Calculated values (SevenNet-l3i5, SevenNet 0.13.0) of the Poisson's ratio, lattice parameter a and shear modulus are listed for 14 crystals with the zinc-blende structure.

```
crystal  Poisson's ratio   a (Å)  shear modulus (GPa)
AlN                 0.27  4.4013                112.4
GaN                 0.28  4.5484                 89.3
SnC                 0.28  5.0888                 66.0
InN                 0.34  5.0591                 46.2
ScN                 0.36  4.8954                 46.0
AlP                 0.29  5.5001                 41.5
HfC                 0.38  5.0427                 41.3
GaP                 0.28  5.5053                 38.3
GaAs                0.29  5.7529                 29.2
GaSb                0.22  6.1670                 17.0
AlSb                0.34  6.2373                 16.3
CdS                 0.37  5.9405                 15.3
CdSe                0.36  6.2100                 13.7
CdTe                0.35  6.6260                 11.6
```

Crystals with a larger lattice parameter a mostly have a lower shear modulus. An exception: the lattice parameter a of SnC is larger than that of ScN (5.0888 Å against 4.8954 Å), but its shear modulus is higher (66.0 GPa against 46.0 GPa).